### Band gap, surface energy and ionisation energy of films with (11-20) faces that contain oxygen

The table lists the band gap, surface energy and ionisation energy of 12 films with (11-20) faces that contain oxygen. All values were calculated with PBE in GPAW.

| crystal | crystal structure | film | band gap (eV) | surface energy (J/m²) | ionisation energy (eV) |
|---|---|---|---|---|---|
| Cs2O(11-20) | R-3m | 4.3 Å | 0.8 | 0.084 | 2.102 |
| LiTaO3(11-20) | R3c | 5.2 Å | 3.7 | 1.043 | 6.244 |
| YAlO3(11-20) | R-3c | 8.0 Å | 3.9 | 1.223 | 6.368 |
| La2LuYO6(11-20) | P3m1 | 7.6 Å | 2.8 | 0.966 | 4.164 |
| LaAgO2(11-20) | R-3m | 3.8 Å | 2.8 | 0.545 | 4.742 |
| RbLaO2(11-20) | R-3m | 5.6 Å | 1.4 | 0.819 | 2.786 |
| Zn2CdO3(11-20) | P3m1 | 6.7 Å | 1.0 | 0.667 | 5.802 |
| ZnO(11-20) | wurtzite | 8.2 Å | 1.3 | 0.895 | 6.087 |
| PbSb2O6(11-20) | P-31m | 8.1 Å | 2.3 | 0.920 | 7.192 |
| TiZnO3(11-20) | R3c | 7.7 Å | 2.6 | 0.968 | 7.010 |
| CdMoSnO6(11-20) | P312 | 10.7 Å | 1.9 | 0.712 | 7.395 |
| Mg2ZnCdO4(11-20) | P3m1 | 6.7 Å | 1.7 | 0.933 | 5.752 |

The largest band gap in the table is that of YAlO3(11-20). The smallest is that of Cs2O(11-20). A higher surface energy usually means a larger band gap in this table. The link is a tendency, not an exact one. Compare Mg2ZnCdO4(11-20) with LaAgO2(11-20). The surface energy of Mg2ZnCdO4(11-20) is higher, 0.933 J/m² against 0.545 J/m². But the band gap of Mg2ZnCdO4(11-20) is smaller, 1.7 eV against 2.8 eV.